### Computed minimum direct gap, mean nearest-neighbour distance, bulk modulus and elastic constant C44 for a set of crystals that contain arsenic

The table below gives the minimum direct gap, mean nearest-neighbour distance, bulk modulus and elastic constant C44 of 10 crystals that contain arsenic, as calculated with LDA in ABINIT.

| crystal | structure | minimum direct gap (eV) | mean nearest-neighbour distance (Å) | bulk modulus (GPa) | C44 (GPa) |
|---|---|---|---|---|---|
| ZrCoAs | half-Heusler | 2.0 | 2.48 | 177.7 | 86 |
| NaLi2As | Heusler | 1.8 | 2.71 | 39.7 | 36 |
| Al3As2P | I-4m2 | 1.7 | 2.40 | 79.7 | 57 |
| Al2InAsP2 | I-4m2 | 1.7 | 2.40 | 78.6 | 53 |
| Al2GaAsP2 | I-4m2 | 1.6 | 2.36 | 84.5 | 61 |
| NbFeAs | half-Heusler | 1.3 | 2.42 | 218.5 | 102 |
| Al3SbAs2 | I-4m2 | 1.2 | 2.48 | 67.8 | 47 |
| LiZnAs | half-Heusler | 0.8 | 2.51 | 66.4 | 54 |
| Al2BAsP2 | I-4m2 | 0.7 | 2.21 | 101.1 | 64 |
| Al2SbAs | P-4m2 | 0.6 | 2.51 | 64.4 | 45 |

Of the crystals in the table, NbFeAs has the highest elastic constant C44, at 102 GPa, and NaLi2As the lowest, at 36 GPa. Taken as a whole, the table shows a higher elastic constant C44 for crystals whose bulk modulus is higher. An exception is found in Al2InAsP2 and LiZnAs. The bulk modulus of Al2InAsP2 is higher (78.6 GPa against 66.4 GPa), but its elastic constant C44, at 53 GPa, is lower than that of LiZnAs, at 54 GPa.